Density, formation energy and mean nearest-neighbour distance of crystals that contain indium

Calculations with PBE in GPAW 26.7.0 yielded the density, formation energy and mean nearest-neighbour distance of 7 crystals that contain indium, which are listed below. Only the mean atomic mass is taken directly from the formula rather than from the calculations.

```
crystal     structure  mean atomic mass (u)  density (g/cm³)  formation energy (eV/atom)  mean nearest-neighbour distance (Å)
AlIn2N3         P-3m1                 49.77              7.2                     −0.0482                                 2.22
Al2In3As4P         Cm                 72.91              4.6                     −0.3440                                 2.50
InNi2Sb          Immm                 88.49              8.9                      0.0568                                 2.70
Al3In2Bi5         R3m                135.55              6.3                      0.0430                                 2.82
InAg3            Cmmm                109.61              9.3                      0.0657                                 2.88
NaYInAg          P4mm                 83.65              5.5                     −0.2116                                 3.16
Sr2LaIn       Heusler                107.24              4.7                      0.0334                                 3.68
```

The formation energy ranges from −0.3440 eV/atom for Al2In3As4P to 0.0657 eV/atom for InAg3. Crystals with a higher density tend to have a higher formation energy as well. Not all crystals follow this pattern. The density is higher for AlIn2N3 (7.2 g/cm³) than for Al3In2Bi5 (6.3 g/cm³), whereas the formation energy of AlIn2N3 (−0.0482 eV/atom) is lower than that of Al3In2Bi5 (0.0430 eV/atom).